### Calculated density of states near the Fermi level and change in volume per atom of point defects in crystals that contain ruthenium

The following table collects calculated values of the density of states near the Fermi level and change in volume per atom for 11 point defects in crystals that contain ruthenium. Each value was obtained with r2SCAN, as implemented in VASP.

| crystal | crystal structure | defect | DOS within 0.4 eV of the Fermi level (states/eV per atom) | change in volume (%) |
|---|---|---|---|---|
| RuB2 | Pmmn | Mn-doped, cell of 24 atoms | 0.21 | -1.787 |
| HfRuP | P-62m | B-doped, cell of 27 atoms | 0.42 | -1.054 |
| Ru5Si4Ge | R-3m | 25% Al | 0.18 | 0.753 |
| IrRuO4 | P-42_1m | Bi-doped, cell of 24 atoms | 0.50 | 4.535 |
| LaRu4P12 | Im-3 | Co-doped, cell of 34 atoms | 0.17 | -1.142 |
| Sr2ZrRuO6 | I4/m | 16.7% N | 0.13 | 0.935 |
| Ta2NbRu9 | Cmmm | 11.1% Pt | 0.93 | 0.568 |
| Al3CoNiRu | P3m1 | Si-doped, cell of 36 atoms | 0.45 | -0.432 |
| Ir3RuO8 | Cmmm | Nb-doped, cell of 24 atoms | 0.42 | 1.571 |
| TaNbRu6 | P4/mmm | Ir-doped, cell of 32 atoms | 1.05 | 0.080 |
| Ba3ZnRu2O9 | P-3m1 | Re-doped, cell of 30 atoms | 0.49 | 0.930 |

The density of states near the Fermi level does not follow the change in volume per atom in any evident way. The change in volume per atom ranges from -1.787 % for Mn-doped RuB2 to 4.535 % for Bi-doped IrRuO4.